## Results for germanium-doped crystals that contain selenium: distance to the site's neighbours, substitution energy and maximum gap near the Fermi level

For 7 germanium-doped crystals that contain selenium, distance to the site's neighbours, substitution energy and maximum gap near the Fermi level were calculated with r2SCAN+rVV10 in the unnamed code. The table sums up what came out.

| crystal | crystal structure | defect | mean distance to neighbours (Å) | substitution energy (eV) | max. gap near the Fermi level (eV) |
|---|---|---|---|---|---|
| Sb2Te2Se | R-3m | Ge-doped, cell of 35 atoms | 2.938 | 0.4 | 0.246 |
| HgSe | P3_221 | Ge-doped, cell of 24 atoms | 2.654 | 0.6 | 0.576 |
| Bi3SbTe5Se | Cm | Ge-doped, cell of 40 atoms | 3.003 | 0.5 | 0.474 |
| AlGa7Se5S3 | P3m1 | Ge-doped, cell of 48 atoms | 2.471 | 2.1 | 0.640 |
| ZnSe | wurtzite | Ge-doped, cell of 36 atoms | 2.670 | 2.4 | 1.110 |
| Sb2TeSe2 | R3m | Ge-doped, cell of 35 atoms | 2.849 | 0.5 | 0.606 |
| Al4TeSeS2 | P3m1 | Ge-doped, cell of 32 atoms | 2.598 | 1.3 | 0.808 |

- In most cases a larger maximum gap near the Fermi level goes along with a higher substitution energy.
- Ge-doped Sb2TeSe2 goes against this: its maximum gap near the Fermi level is larger than that of Ge-doped HgSe (0.606 eV against 0.576 eV), yet its substitution energy is lower (0.5 eV against 0.6 eV).
- The substitution energy is highest for Ge-doped ZnSe, at 2.4 eV, and lowest for Ge-doped Sb2Te2Se, at 0.4 eV.

Quick note on the defects: they are neutral, and the energies assume exchange of atoms with the pure elements.